The following data cover 11 crystals of space group Pm that contain oxygen. Their band gaps were calculated with r2SCAN, using VASP. The structures used had previously been relaxed with PBEsol. The column of mean atomic mass follows directly from each formula rather than from the calculations.

| crystal | mean atomic mass (u) | band gap (eV) |
|---|---|---|
| NbIr2WO8 | 66 | 0.00 |
| TiNbV2O8 | 31 | 0.00 |
| Ti2NbWO8 | 42 | 0.00 |
| TaNbSb2O10 | 48 | 1.40 |
| SiGe2SnO8 | 35 | 2.49 |
| TiCdH2O4 | 28 | 2.82 |
| CdSiH2O4 | 26 | 2.90 |
| WSiO5 | 42 | 2.93 |
| ZrHf2GeO8 | 54 | 3.48 |
| ZrHf2SnO8 | 58 | 3.67 |
| ZrHf2SiO8 | 50 | 4.56 |

The series ZrHf2SiO8 4.56 eV, ZrHf2GeO8 3.48 eV, ZrHf2SnO8 3.67 eV shows no steady trend in band gap down the group. Within this set of crystals, the mean atomic mass cannot be read off from the band gap.